Surface energy and mean nearest-neighbour distance for a set of films with (010) faces

The table below lists the surface energy and mean nearest-neighbour distance of 7 films with (010) faces, calculated with CHGNet 0.3.0+D3(BJ) in the chgnet package.

```
crystal            crystal structure    film  surface energy (J/m²)  mean nearest-neighbour distance (Å)
TaNbO5(010)                   P2_1/m   5.7 Å                   0.66                                1.887
GeSnO4(010)                     Cmmm  13.1 Å                   1.16                                1.939
Al2Ga2SbAsP2(010)                 Cm   6.0 Å                   0.65                                2.378
HfO2(010)                     Pca2_1  15.0 Å                   1.89                                2.060
Cd2SnO4(010)                    Pbam  10.0 Å                   0.95                                2.126
ZrHfO4(010)                     Pmmn   3.6 Å                   1.03                                2.007
TiPtSi(010)                     Pnma   5.7 Å                   1.63                                2.452
```

Among these crystals, HfO2(010) has the highest surface energy, at 1.89 J/m², and Al2Ga2SbAsP2(010) the lowest, at 0.65 J/m². No clear connection between the surface energy and the mean nearest-neighbour distance can be seen among these crystals. TaNbO5(010) and Al2Ga2SbAsP2(010) differ little in surface energy (0.66 J/m² and 0.65 J/m²) but clearly in mean nearest-neighbour distance (1.887 Å and 2.378 Å).